## Density, maximum atomic spin moment, volume per atom and density of states near the Fermi level of crystals of space group P3m1

The table lists the density, maximum atomic spin moment, volume per atom and density of states near the Fermi level of 8 crystals of space group P3m1, calculated with PBEsol in VASP.

```
crystal    density (g/cm³)  max. spin moment of an atom (μB)  volume per atom (Å³)  DOS within 0.2 eV of the Fermi level (states/eV per atom)
Mn3HgTe3S             5.64                               4.4                 28.70                                                       0.37
ZnCrSe2               5.01                               3.6                 22.81                                                       0.39
Al3CoRh4              8.63                               1.1                 13.27                                                       0.66
Fe2Co5Cu3             9.21                               2.2                 10.77                                                       0.93
Co8NiMo               9.51                               1.7                 10.93                                                       0.99
Co3Ni4Cu              9.38                               1.7                 10.51                                                       1.13
In2CoNi2              8.79                               1.2                 15.33                                                       1.16
MnCoNi                9.37                               0.8                 10.20                                                       1.54
```

Compared pair by pair, the crystal whose maximum atomic spin moment is larger usually has the lower density of states near the Fermi level. Co3Ni4Cu and Al3CoRh4 run counter to this tendency. The maximum atomic spin moment of Co3Ni4Cu (1.7 μB) exceeds that of Al3CoRh4 (1.1 μB), whereas the density of states near the Fermi level of Co3Ni4Cu (1.13 states/eV per atom) is higher than that of Al3CoRh4 (0.66 states/eV per atom).